Calculation setup: LDA, code GPAW. The table gives minimum direct gap, Young's modulus, elastic constant C44 and elastic constant C11 for 15 crystals that contain cadmium.

| crystal | structure | minimum direct gap (eV) | Young's modulus (GPa) | C44 (GPa) | C11 (GPa) |
|---|---|---|---|---|---|
| Na2Cd3Te4 | P-43m | 0.90 | 24 | 8.8 | 45.53 |
| CdSe | zinc blende | 0.41 | 46 | 24.4 | 71.57 |
| CdHgS2 | P-4m2 | 0.16 | 48 | 26.0 | 97.80 |
| Cd2SeS | R3m | 0.53 | 48 | 15.0 | 92.51 |
| MgCdS2 | P3m1 | 1.86 | 50 | 16.3 | 89.20 |
| Mg2CdS3 | I-4m2 | 2.36 | 51 | 28.1 | 96.14 |
| CdS | wurtzite | 1.02 | 51 | 15.9 | 94.50 |
| ZnCdTe2 | P-4m2 | 0.87 | 54 | 27.5 | 82.57 |
| Al2CdSe4 | I-4 | 2.03 | 56 | 33.0 | 59.22 |
| ZnCdSe2 | P-4m2 | 0.70 | 61 | 31.6 | 100.51 |
| Zn2CdSe3 | P3m1 | 0.72 | 66 | 21.4 | 102.74 |
| CdPb2Se3 | P-3m1 | 0.30 | 68 | 34.1 | 96.88 |
| Zn2CdS3 | I-4m2 | 1.57 | 79 | 40.4 | 127.47 |
| Be2CdS3 | I-4m2 | 2.63 | 108 | 49.8 | 149.60 |
| Mg3CdO4 | Pm-3m | 3.39 | 242 | 103.7 | 281.68 |

Young's modulus ranges from 24 GPa for Na2Cd3Te4 to 242 GPa for Mg3CdO4. As a rule, elastic constant C44 and Young's modulus go up together here: a higher elastic constant C44 mostly comes with a higher Young's modulus. Mg2CdS3 goes against this: its elastic constant C44 is higher than that of Zn2CdSe3 (28.1 GPa against 21.4 GPa), yet its Young's modulus is lower (51 GPa against 66 GPa). The 3 crystals that contain magnesium have a mean Young's modulus of 114 GPa, the rest a mean of 59 GPa.